Results for crystals of four elements: formation energy and minimum optical phonon frequency

With PET-OMAD-S in UPET 0.3.1, the formation energy and minimum optical phonon frequency were calculated for 13 crystals of four elements, and the table collects the results. The mean atomic mass comes from the formula, not from the calculations.

```
crystal     structure  formation energy (eV/atom)  min. optical phonon at Γ (cm⁻¹)  mean atomic mass (u)
Ta2NbSi2C5       Imm2                     -0.1189                              -94                  57.1
Hg4Te2SeS         R3m                     -0.1368                               13                 146.1
Zn3Cd2TeS4        R3m                     -0.6116                               24                  67.7
Tl2SnPbTe4       C2/m                     -0.2606                               36                 155.6
VInCd2As4         I-4                      0.0126                               40                  86.3
CaLaCu4Ge4       C2/m                     -0.5020                               42                  72.4
Al2In4PN5          Cm                     -0.3216                               67                  51.2
HfTi2VSi4        Pmm2                     -0.5169                               71                  54.7
YSc2InN4         R-3m                     -1.4378                              101                  43.7
Hf2Ta3V3C8         Pm                     -0.6633                              108                  71.8
Mg2ZnAsP         P3m1                     -0.4958                              112                  44.0
WMoSi2Ge2        P4mm                     -0.3096                              131                  80.2
YSc6InN8         Cmmm                     -1.7481                              131                  36.6
```

Of the crystals listed, VInCd2As4 has the highest formation energy, at 0.0126 eV/atom, and YSc6InN8 the lowest formation energy, at -1.7481 eV/atom. Crystals with a higher mean atomic mass tend to have a higher formation energy as well.

The tendency does not hold for Hf2Ta3V3C8 and Al2In4PN5: the mean atomic mass of Hf2Ta3V3C8 is higher (71.8 u against 51.2 u), but its formation energy, -0.6633 eV/atom, is lower than that of Al2In4PN5, -0.3216 eV/atom. Among the crystals, 3 contain nitrogen. Their mean formation energy is -1.1692 eV/atom, that of the others -0.3603 eV/atom. The mean atomic mass hardly separates YSc2InN4 from Mg2ZnAsP, at 43.7 u and 44.0 u, while the formation energy does, at -1.4378 eV/atom and -0.4958 eV/atom. Negative values among the phonon frequencies tabulated here represent imaginary modes. Their presence shows that the structure does not remain stable in this form.